For 18 point defects in crystals that contain molybdenum, the maximum gap near the Fermi level, distance to the site's neighbours and substitution energy listed here were obtained from calculations with PBE+D3(BJ), carried out in the unnamed code.

```
crystal	crystal structure	defect	max. gap near the Fermi level (eV)	mean distance to neighbours (Å)	substitution energy (eV)
W3MoS8	Imm2	V-doped, cell of 24 atoms	0.72	2.347	-0.098
MoS2	P6_3/mmc	W-doped, +0.75% biaxial strain in the (0001) plane, cell of 24 atoms	0.76	2.405	0.144
WMoSe4	P-6m2	S-doped, cell of 24 atoms	0.79	2.411	-0.585
W2MoS6	Cm	Nb-doped, cell of 36 atoms	0.79	2.443	-0.644
WMoSeS3	P3m1	Nb-doped, cell of 24 atoms	0.54	2.444	-0.822
WMo3Se3S5	Cm	Re-doped, cell of 24 atoms	0.60	2.458	1.723
WMoSe2S2	P3m1	Cl-doped, −1.5% biaxial strain in the (0001) plane, cell of 24 atoms	0.55	2.482	1.184
WMo3S8	Pmm2	Se-doped, cell of 24 atoms	0.77	2.526	0.575
MoSe2	R3m	As-doped, −0.75% biaxial strain in the (0001) plane, cell of 36 atoms	0.62	2.535	1.388
Mo4TeSe4S3	Pm	As-doped, cell of 24 atoms	0.21	2.535	1.363
MoSeS	R3m	Br-doped, −3% biaxial strain in the (0001) plane, cell of 36 atoms	0.79	2.567	1.512
MoTe4Br	P-1	P-doped, cell of 24 atoms	0.52	2.626	0.863
Mo2Te3Se	P3m1	Br-doped, cell of 24 atoms	0.46	2.628	0.821
Mo3TeSeS4	Cm	I-doped, cell of 45 atoms	0.70	2.703	2.218
WMoSe3S	Cm	Sb-doped, cell of 24 atoms	0.63	2.729	2.589
W2Mo2Se7S	Cm	I-doped, cell of 24 atoms	0.55	2.759	1.416
Mo4Te3Se2S3	Cm	I-doped, cell of 24 atoms	0.51	2.770	0.533
Mo4Se3S5	P3m1	Bi-doped, cell of 36 atoms	0.47	2.887	2.441
```

The substitution energy generally increases with the distance to the site's neighbours. Where the distance to the site's neighbours is larger, the substitution energy is for the most part higher too. An exception is found in I-doped Mo4Te3Se2S3 and Re-doped WMo3Se3S5. The distance to the site's neighbours of I-doped Mo4Te3Se2S3 is larger (2.770 Å against 2.458 Å), but its substitution energy, at 0.533 eV, is lower than that of Re-doped WMo3Se3S5, at 1.723 eV. At the upper end of the range in substitution energy stands Sb-doped WMoSe3S, with 2.589 eV. At the lower end stands Nb-doped WMoSeS3, with −0.822 eV.

Defect energies are stated for neutral defects, with atoms exchanged with the pure elements.